# Computed density and mean nearest-neighbour distance across crystals that contain osmium

We report the density and mean nearest-neighbour distance of 13 crystals that contain osmium. The values were obtained from LDA calculations in GPAW. Unlike the other columns, the mean atomic mass was not calculated but taken from the formula. With LDA, calculated volumes usually fall slightly below measured ones. The densities are correspondingly slightly too high.

```
crystal   structure  density (g/cm³)  mean nearest-neighbour distance (Å)  mean atomic mass (u)
Al2Os        I4/mmm             10.0                                2.585                 81.40
OsP2           Pnnm              9.7                                2.266                 84.06
Al4RuOs        Cmmm              8.2                                2.576                 66.54
Os7Re         P-6m2             23.1                                2.648                189.73
Al2NiOs      P4/mmm             10.2                                2.523                 75.72
OsP4         P2_1/c              6.9                                2.205                 62.83
YOs2Si2      I4/mmm             10.9                                2.519                105.11
OsRe           Pmma             22.5                                2.666                188.22
Al2RuOs      P4/mmm             11.0                                2.568                 86.32
Os4Si3Ge         R3             14.2                                2.376                114.73
ZrOs      CsCl type             14.0                                2.788                140.73
FeOs2Sn     Heusler             16.1                                2.648                138.75
AlOs      CsCl type             13.7                                2.574                108.61
```

- A higher mean atomic mass generally goes with a higher density, although not in every case.
- The tendency does not hold for OsP2 and Al2NiOs. Although OsP2 has a higher mean atomic mass, 84.06 u compared with 75.72 u, its density of 9.7 g/cm³ is lower than the 10.2 g/cm³ of Al2NiOs.
- Although OsP2 has heavier atoms than Al2NiOs, its density is lower. The reason is the volume per atom, which is 14.325 Å³ for OsP2 and 12.354 Å³ for Al2NiOs. Density is mean atomic mass over this volume, so the larger volume outweighs the heavier atoms.
- Of all crystals listed, Os7Re has the highest density (23.1 g/cm³), while OsP4 has the lowest density (6.9 g/cm³).